The table below lists densities of states near the Fermi level for 12 crystals of space group Amm2, calculated with TPSS in VASP. The crystal structures had been relaxed beforehand with a different method, r2SCAN. Mean atomic masses follow from the formulas alone and are not part of the computed results.

| crystal | DOS within 0.2 eV of the Fermi level (states/eV per atom) | mean atomic mass (u) |
|---|---|---|
| Al4As3N | 0.11 | 43.3 |
| InCuSn2O6 | 0.29 | 51.2 |
| Mo2Si3Ge | 0.09 | 58.1 |
| TaNb4N5 | 0.09 | 62.3 |
| Ti3CoPd2Ge3 | 0.81 | 70.4 |
| WMoSi3Ge | 0.09 | 72.8 |
| Zr3CoPd2Ge3 | 0.70 | 84.8 |
| PtWMoSi3 | 0.70 | 93.2 |
| PdPtSi | 0.21 | 109.9 |
| Ta3CoPd2Ge3 | 0.73 | 114.7 |
| Nb2PtW | 1.01 | 141.2 |
| PtWMo2 | 0.82 | 142.7 |

As a tendency, the crystals whose density of states near the Fermi level is higher also show a higher mean atomic mass. An exception is found in InCuSn2O6 and WMoSi3Ge: the density of states near the Fermi level of InCuSn2O6 is higher (0.29 states/eV per atom against 0.09 states/eV per atom), but its mean atomic mass of 51.2 u is lower than the 72.8 u of WMoSi3Ge. A nearly equal density of states near the Fermi level (0.81 states/eV per atom for Ti3CoPd2Ge3, 0.82 states/eV per atom for PtWMo2) does not bring an equal mean atomic mass here: the values are 70.4 u and 142.7 u.